Computed density of states near the Fermi level and change in volume per atom in point defects in crystals that contain vanadium

Calculations with PBEsol in the unnamed plane-wave code give the density of states near the Fermi level and change in volume per atom of the 11 point defects in crystals that contain vanadium listed here.

| crystal | crystal structure | defect | DOS within 0.4 eV of the Fermi level (states/eV per atom) | change in volume (%) |
|---|---|---|---|---|
| V2AuPdS4 | P-3m1 | Mn-doped, cell of 32 atoms | 0.41 | −0.78 |
| NbVO4 | Imm2 | 6.25% N | 0.34 | −0.43 |
| V2O3 | R-3c | Co-doped, cell of 40 atoms | 0.59 | −0.28 |
| VTl2CS | P-6m2 | N-doped, cell of 35 atoms | 0.49 | −0.23 |
| TiV3Al2C2 | P3m1 | Ga-doped, cell of 32 atoms | 0.50 | −0.12 |
| Ti2VPt | Heusler | Ag-doped, cell of 32 atoms | 1.02 | 0.66 |
| TaV2 | cubic Laves | 12.5% Sc | 1.44 | 1.02 |
| V5S4 | I4/m | Se-doped, cell of 27 atoms | 0.62 | 1.02 |
| V3CrO8 | Cmmm | Ta-doped, cell of 24 atoms | 0.37 | 3.00 |
| TiV7Al4C4 | Pm | 14.3% Nb | 0.52 | 3.02 |
| Ti2Ta2VC5 | R-3m | 25% Pb | 0.31 | 5.23 |

Of the crystals in the table, TaV2 with 12.5% Sc has the highest density of states near the Fermi level at 1.44 states/eV per atom, and Ti2Ta2VC5 with 25% Pb has the lowest, at 0.31 states/eV per atom. There is no obvious connection here between the density of states near the Fermi level and the change in volume per atom.